### Poisson's ratio and lattice parameter a of crystals of space group R-3m that contain tellurium

Table 1 lists the Poisson's ratio and lattice parameter a of 17 crystals of space group R-3m that contain tellurium, calculated at the PBEsol level with VASP.

| crystal | Poisson's ratio | a (Å) |
|---|---|---|
| AgSbTe2 | 0.3414 | 4.279 |
| ZnPbTe2 | 0.3368 | 4.236 |
| AgInTe2 | 0.3317 | 4.205 |
| LuTeF | 0.3153 | 4.043 |
| CsBiTe2 | 0.2720 | 4.563 |
| CsLaTe2 | 0.2707 | 4.689 |
| RbBiTe2 | 0.2684 | 4.538 |
| NaLaTe2 | 0.2656 | 4.585 |
| Sc2GeTe | 0.2624 | 3.960 |
| RbYTe2 | 0.2526 | 4.446 |
| KScTe2 | 0.2494 | 4.238 |
| LiBiTe2 | 0.2485 | 4.344 |
| RbLuTe2 | 0.2473 | 4.379 |
| LuTlTe2 | 0.2452 | 4.297 |
| LiSbTe2 | 0.2438 | 4.273 |
| KLuTe2 | 0.2412 | 4.353 |
| Ge3SnTe4 | 0.2045 | 4.237 |

Among the crystals listed, the highest Poisson's ratio is found for AgSbTe2, at 0.3414, while Ge3SnTe4 has the lowest, at 0.2045. Within this set, the lattice parameter a shows no evident dependence on the Poisson's ratio.